### Formation energy, volume per atom and density of selected crystals of space group Cm

Calculation setup: PBE+D3(BJ), code GPAW. The table gives formation energy, volume per atom and density for 10 crystals of space group Cm.

```
crystal	formation energy (eV/atom)	volume per atom (Å³)	density (g/cm³)
GaIn3TeSe3	-0.429	29.393	5.5
Sn4TeSe6S	-0.347	25.722	6.0
Zr2TeSe3	-1.231	25.343	6.0
Sn3Se4S2	-0.426	24.477	5.5
Ga6Se5S	-0.590	24.151	4.8
VBiSe4	-0.306	23.072	6.9
Hf3TaSe7S	-1.225	22.894	7.9
Hf2TiSnSe4S4	-1.140	22.713	5.9
SiGe2P3	-0.054	19.528	3.8
Pt5Se7S3	-0.390	19.076	9.4
```

Knowing the density of a crystal here tells you little about its volume per atom. Density in g/cm³ = 1.6605 × (mean atomic mass in u) / (volume per atom in Å³). Density ranges from 3.8 g/cm³ for SiGe2P3 to 9.4 g/cm³ for Pt5Se7S3.